## Results for crystals of four elements: formation energy, longitudinal speed of sound, Young's modulus and effective electron mass

We calculated the formation energy, longitudinal speed of sound, Young's modulus and effective electron mass of 12 crystals of four elements with PBEsol+D3(BJ), using SIESTA 5.4.2, and collected the results in this table.

| crystal | formation energy (eV/atom) | longitudinal speed of sound (km/s) | Young's modulus (GPa) | electron mass (mₑ) |
|---|---|---|---|---|
| SrBiSbO6 (P312) | -1.6487 | 4.8 | 102 | 0.40 |
| Ca8Bi4SO (Cmmm) | -1.5672 | 4.2 | 80 | 0.20 |
| MgZnGe2As4 (I-4) | -0.1003 | 4.8 | 80 | 0.04 |
| Zn4TeSeS2 (P-42m) | -0.5090 | 4.6 | 72 | 0.14 |
| MgZnIn4S8 (F-43m) | -0.8629 | 5.0 | 67 | 0.13 |
| Zn4Te2SeS (P-42m) | -0.3498 | 4.1 | 61 | 0.11 |
| NaAgAu2F8 (I422) | -1.3936 | 3.2 | 46 | 1.61 |
| Zn2HgTe2Se (I-4m2) | -0.1770 | 3.4 | 45 | 0.04 |
| MgCd3Se2S2 (R3m) | -0.7644 | 4.1 | 41 | 0.12 |
| Li2CdSnS4 (I-42m) | -1.0304 | 4.2 | 40 | 0.24 |
| Cd3HgSe2S2 (Pmm2) | -0.4886 | 3.6 | 34 | 0.05 |
| Mg2HgTe2Se (I-4m2) | -0.6325 | 3.3 | 30 | 0.10 |

The highest longitudinal speed of sound in the table belongs to MgZnIn4S8, at 5.0 km/s, and the lowest longitudinal speed of sound belongs to NaAgAu2F8, at 3.2 km/s. The longitudinal speed of sound and the Young's modulus mostly move together, so a higher longitudinal speed of sound usually means a higher Young's modulus.

Not every pair fits. The longitudinal speed of sound of Li2CdSnS4 is higher than that of NaAgAu2F8 (4.2 km/s against 3.2 km/s), and still the Young's modulus of Li2CdSnS4 is lower (40 GPa against 46 GPa). The mean longitudinal speed of sound is 3.4 km/s across the 3 crystals that contain mercury, compared with 4.3 km/s across the others.